Results for crystals that contain indium: longitudinal speed of sound, mean nearest-neighbour distance and estimated Vickers hardness

The following table contains calculated longitudinal speed of sound, mean nearest-neighbour distance and estimated Vickers hardness for 9 crystals that contain indium. The calculations were done with SevenNet-l3i5 in SevenNet 0.13.0.

```json
[
  {"crystal": "Ga3InSb4 (P-43m)", "longitudinal speed of sound (km/s)": 3.09, "mean nearest-neighbour distance (Å)": 2.7131, "estimated Vickers hardness (GPa)": 2},
  {"crystal": "GaInSb2 (P-4m2)", "longitudinal speed of sound (km/s)": 3.12, "mean nearest-neighbour distance (Å)": 2.7482, "estimated Vickers hardness (GPa)": 2},
  {"crystal": "InSb (zinc blende)", "longitudinal speed of sound (km/s)": 3.16, "mean nearest-neighbour distance (Å)": 2.8774, "estimated Vickers hardness (GPa)": 2},
  {"crystal": "In3SbAsP (Pmm2)", "longitudinal speed of sound (km/s)": 3.75, "mean nearest-neighbour distance (Å)": 2.6657, "estimated Vickers hardness (GPa)": 3},
  {"crystal": "InAs (zinc blende)", "longitudinal speed of sound (km/s)": 3.82, "mean nearest-neighbour distance (Å)": 2.6811, "estimated Vickers hardness (GPa)": 3},
  {"crystal": "InAs (wurtzite)", "longitudinal speed of sound (km/s)": 3.84, "mean nearest-neighbour distance (Å)": 2.6741, "estimated Vickers hardness (GPa)": 3},
  {"crystal": "Ga2InAsP2 (Cm)", "longitudinal speed of sound (km/s)": 4.85, "mean nearest-neighbour distance (Å)": 2.4318, "estimated Vickers hardness (GPa)": 5},
  {"crystal": "Ga3In2P5 (C2)", "longitudinal speed of sound (km/s)": 5.13, "mean nearest-neighbour distance (Å)": 2.4253, "estimated Vickers hardness (GPa)": 6},
  {"crystal": "Al2Ga3InN6 (P31m)", "longitudinal speed of sound (km/s)": 7.31, "mean nearest-neighbour distance (Å)": 1.9483, "estimated Vickers hardness (GPa)": 13}
]
```

In this set, the mean nearest-neighbour distance is largest for InSb and smallest for Al2Ga3InN6. The estimated Vickers hardness and the mean nearest-neighbour distance mostly move in opposite directions in this table: a higher estimated Vickers hardness usually goes with a smaller mean nearest-neighbour distance.